Using GPAW and PBEsol, we calculated the ionisation energy and electron affinity of 14 films that contain nitrogen, and the table that follows lists them for each crystal. The structures entering these calculations come from an earlier relaxation with PBE.

```
crystal,crystal structure,film,ionisation energy (eV),electron affinity (eV)
MgSnN2(11-20),P3m1,8.6 Å,5.1,4.93
GaInN2(100),Pmn2_1,8.5 Å,5.5,4.79
GaIn2N3(100),Cmc2_1,10.4 Å,5.3,4.77
InBPN(11-20),R3m,10.2 Å,4.8,4.53
AlIn2N3(100),–,"10 Å, In at the surface",5.3,4.49
NaNO2(010),Imm2,13.7 Å,6.2,4.34
AlGaAsN(11-20),P3m1,7.1 Å,4.9,4.08
GaAlN2(010),Pmc2_1,11.0 Å,5.8,3.69
Si2N2O(010),Cmc2_1,11.1 Å,6.6,3.53
ScN(001),rock salt,6.8 Å,3.6,3.47
AlBPN(11-20),P3m1,6.3 Å,5.3,3.41
ScGaN2(10-10),R-3m,4.5 Å,3.1,3.07
AlN(10-10),wurtzite,16.3 Å,5.7,2.97
Sc2Al5Ga3N10(11-20),–,"8 Å, Sc at the surface",4.4,2.11
```

For this set of crystals, the ionisation energy neither rises nor falls in any recognisable way with the electron affinity. The 3 crystals that contain scandium have a mean ionisation energy of 3.7 eV, while the others average 5.5 eV. As for the ionisation energy, the two ends of the range are marked by Si2N2O(010) with 6.6 eV and by ScGaN2(10-10) with 3.1 eV.